### Computed ionisation energy and minimum direct gap across sheets that contain selenium

Below are the ionisation energy and minimum direct gap for 7 sheets that contain selenium, calculated with PBEsol+D3(BJ) as implemented in PySCF. These calculations start from structures that had already been relaxed with PBE+D3(BJ).

```
crystal	form	ionisation energy (eV)	minimum direct gap (eV)
BiSb3Te4Se2	single layer	5.05	0.988
Bi2Se3	2 layers	5.61	0.508
In2SeS	2 layers	5.83	1.134
GeSnSe2S2	single layer	5.83	0.366
GaSe	single layer	5.90	2.024
Al2SeS	single layer	5.98	2.586
InSe	single layer	5.99	1.623
```

As a rough rule in this table, the ionisation energy is higher for crystals whose minimum direct gap is larger, although not every pair follows it. The trend breaks for BiSb3Te4Se2 relative to GeSnSe2S2, where a larger minimum direct gap (0.988 eV rather than 0.366 eV) comes with an ionisation energy that is lower, namely 5.05 eV rather than 5.83 eV. The ionisation energy is highest for InSe, at 5.99 eV, and lowest for BiSb3Te4Se2, at 5.05 eV.